## Worked example: defect formation energy and density of states near the Fermi level of vanadium vacancies

The values in the table are not measured but calculated: defect formation energy and density of states near the Fermi level for 11 vanadium vacancies, obtained with PBEsol in Quantum ESPRESSO 7.5.

| crystal | crystal structure | defect | defect formation energy (eV) | DOS within 0.4 eV of the Fermi level (states/eV per atom) |
|---|---|---|---|---|
| VMoB4 | Pmmm | V vacancy, cell of 23 atoms | 1.82 | 0.4 |
| HfTiVN3 | P3m1 | V vacancy, cell of 23 atoms | 1.96 | 0.4 |
| V2H | I4_1/amd | V vacancy, cell of 23 atoms | 2.50 | 0.8 |
| TiNb2VN4 | P-3m1 | V vacancy, cell of 31 atoms | 3.06 | 0.5 |
| Ta2NbVC4 | Pmm2 | V vacancy, cell of 31 atoms | 4.37 | 0.4 |
| NbVC | P3m1 | V vacancy, cell of 26 atoms | 4.61 | 0.7 |
| NbVC2 | P-6m2 | V vacancy, cell of 35 atoms | 4.64 | 0.6 |
| TaVN2 | P-6m2 | V vacancy, cell of 35 atoms | 4.65 | 0.3 |
| VS2 | – | V vacancy, sheet, cell of 35 atoms | 4.96 | 0.5 |
| VWS4 | – | V vacancy, sheet, cell of 35 atoms | 6.50 | 0.5 |
| HfTiV2O8 | Cmm2 | V vacancy (site 1 of 2), cell of 23 atoms | 7.02 | 0.3 |

Of the crystals in the table, the V vacancy in HfTiV2O8 has the highest defect formation energy, 7.02 eV, and the V vacancy in VMoB4 the lowest, 1.82 eV. In this table, the density of states near the Fermi level and the defect formation energy show no clear relation.

We consider neutral defects only, with energies given for atoms exchanged with the pure elements.